### Calculated mean nearest-neighbour distance and formation energy of crystals of space group R3c

Each row of the table is one of 16 crystals of space group R3c. The mean nearest-neighbour distance and formation energy are given for each. The calculations used MACE-MPA-0 and were run in MACE.

| crystal | mean nearest-neighbour distance (Å) | formation energy (eV/atom) |
|---|---|---|
| ZnSiTe3 | 2.661 | 0.0022 |
| Ag3AsS3 | 2.371 | -0.1086 |
| ZnSiSe3 | 2.401 | -0.2403 |
| ZnSiS3 | 2.286 | -0.3771 |
| GaInS3 | 2.408 | -0.4885 |
| AlInSe3 | 2.600 | -0.5865 |
| LiNbSe3 | 2.502 | -0.7357 |
| Ag3PO4 | 1.817 | -1.2101 |
| MgPbO3 | 2.091 | -1.7566 |
| TiRuO3 | 2.017 | -2.0846 |
| ZnSiO3 | 1.840 | -2.1490 |
| ZrCdO3 | 2.117 | -2.5507 |
| ScInO3 | 2.095 | -2.6797 |
| MgSiO3 | 1.820 | -2.7319 |
| TiAlO3 | 1.903 | -2.9830 |
| LuAlO3 | 1.949 | -3.4685 |

The mean nearest-neighbour distance and the formation energy tend to rise together in this table. A crystal with a larger mean nearest-neighbour distance will most often have a higher formation energy. A few may break the pattern. The trend does not hold for every pair. Compare ScInO3 with Ag3PO4. The mean nearest-neighbour distance of ScInO3 is 2.095 Å, that of Ag3PO4 is 1.817 Å. But the formation energy of ScInO3 is lower, at -2.6797 eV/atom against -1.2101 eV/atom.